Crystals of space group R3m that contain oxygen compared by elastic constant C33, band gap and Debye temperature

The following table gives calculated elastic constant C33, band gap and Debye temperature for 15 crystals of space group R3m that contain oxygen. The calculations used PBEsol and were carried out in the unnamed code.

```
crystal    C33 (GPa)  band gap (eV)  elastic Debye temperature (K)
RbClO3         11.63            5.1                            209
KClO3          13.66            5.0                            262
CsClO3         16.04            5.2                            184
K2BrClO6       16.34            4.3                            252
Rb2IBrO6       29.18            3.2                            230
ScAlSb2O6     153.20            3.1                            397
ZrTiSn2O6     158.99            2.1                            379
NaMoSO        164.90            0.0                            459
ZnCdO2        212.87            0.0                            273
RbKNb2O6      223.25            2.3                            391
ScZnInO4      225.45            1.8                            451
KNaNb2O6      231.52            2.2                            366
VGa3O7        234.33            3.4                            487
ScInCdO4      234.39            1.3                            351
AlInCdO4      288.78            1.0                            365
```

Take KClO3 5.0 eV, RbClO3 5.1 eV, CsClO3 5.2 eV. Here one element steps down its group each time, and the band gap goes up every time. The table shows an inverse tendency between band gap and elastic constant C33. A larger band gap mostly comes with a lower elastic constant C33. A counterexample: VGa3O7 (band gap 3.4 eV, elastic constant C33 234.33 GPa) and ZrTiSn2O6 (band gap 2.1 eV, elastic constant C33 158.99 GPa). The band gap of VGa3O7 is larger, yet its elastic constant C33 is higher. Band gaps calculated with PBEsol are usually smaller than measured ones. Keep in mind that these calculations say nothing about whether every crystal listed can actually be made. Some are known only on paper.